### Density and mean nearest-neighbour distance across crystals that contain fluorine

This table covers 14 crystals that contain fluorine. It shows density and mean nearest-neighbour distance. These were computed with PET-OMat-S+D3(BJ), using UPET 0.3.1. Mean atomic mass comes from the formula alone. No calculation is needed.

| crystal | mean atomic mass (u) | density (g/cm³) | mean nearest-neighbour distance (Å) |
|---|---|---|---|
| H3CF (P2_1/c) | 6.8 | 1.2 | 1.16 |
| PF5 (I4/m) | 21.0 | 2.8 | 1.62 |
| KAlF4 (P4/mbm) | 23.7 | 2.9 | 1.98 |
| CsKH2F4 (I422) | 31.3 | 3.1 | 1.61 |
| MgF2 (fluorite) | 20.8 | 3.4 | 2.15 |
| NbF5 (I4/m) | 31.3 | 3.5 | 1.92 |
| YF3 (P-3m1) | 36.5 | 4.1 | 2.25 |
| CaZnF4 (I4_1/amd) | 30.2 | 4.1 | 2.25 |
| Cs2TiF6 (P-3m1) | 47.5 | 4.2 | 2.18 |
| SrF2 (fluorite) | 41.9 | 4.2 | 2.52 |
| SnF4 (I4/mmm) | 38.9 | 4.7 | 1.97 |
| BaSnF4 (P4/nmm) | 55.3 | 5.3 | 2.35 |
| PbF4 (I4/mmm) | 56.6 | 6.1 | 2.07 |
| CdF2 (fluorite) | 50.1 | 6.2 | 2.36 |

Sort the crystals by density. The mean nearest-neighbour distance then mostly rises along the list. So a higher density tends to go with a larger mean nearest-neighbour distance. Compare SnF4 with YF3. SnF4 has the higher density: 4.7 g/cm³ against 4.1 g/cm³. Its mean nearest-neighbour distance is smaller, though: 1.97 Å against 2.25 Å.